**Crystals that contain bismuth: minimum direct gaps**

Values for minimum direct gaps of 10 crystals that contain bismuth come from PBE calculations run in VASP 6.6.1. Mean atomic mass comes straight from the formula, not from the calculations.

```
crystal     structure  minimum direct gap (eV)  mean atomic mass (u)
InBiO2           P4mm                     0.29                  88.9
Al5Bi2Sb3         R3m                     0.33                  91.8
Ba2NaLiBi2      P-62m                     0.38                 120.4
TlBiS2           R-3m                     0.50                 119.4
TiBi2S6          Fdd2                     1.11                  73.1
Ag6BiSbSe6         R3                     1.21                 103.7
AlBiO4         P3_221                     1.25                  50.0
LiTi2BiO6      P4/mmm                     2.32                  40.8
GaIn2BiO6          R3                     2.39                  60.4
RbBiF6            R-3                     2.91                  51.1
```

The minimum direct gap ranges from 0.29 eV for InBiO2 to 2.91 eV for RbBiF6. Where the minimum direct gap is larger, the mean atomic mass is mostly lower. TlBiS2 breaks the pattern relative to InBiO2, with a larger minimum direct gap (0.50 eV vs 0.29 eV) but a higher mean atomic mass (119.4 u vs 88.9 u).